For this exercise we take 7 single layers and tabulate their electron affinity, ionisation energy and minimum direct gap, values that were calculated with SCAN using VASP. We start from structures that had already been relaxed with PBEsol.

```
crystal  electron affinity (eV)  ionisation energy (eV)  minimum direct gap (eV)
BP                         4.15                    5.29                     1.14
SnI2                       3.70                    5.99                     2.68
BSb                        4.17                    4.59                     0.43
W2MoSe6                    3.63                    5.34                     1.71
CdI2                       3.69                    6.58                     3.10
BiSbTe3                    4.36                    5.22                     0.97
PbI2                       3.73                    6.57                     3.21
```

Of all the crystals in the table, BiSbTe3 has the largest electron affinity, 4.36 eV, and W2MoSe6 the smallest, 3.63 eV. As a rule, though not without exceptions, a higher ionisation energy goes together with a smaller electron affinity in this table.

One exception is PbI2 compared with W2MoSe6. Its ionisation energy of 6.57 eV exceeds the 5.34 eV of W2MoSe6, while its electron affinity of 3.73 eV is larger than the 3.63 eV of W2MoSe6. If we split the table, the 3 crystals that contain iodine come to a mean electron affinity of 3.71 eV, and the remaining ones to 4.08 eV.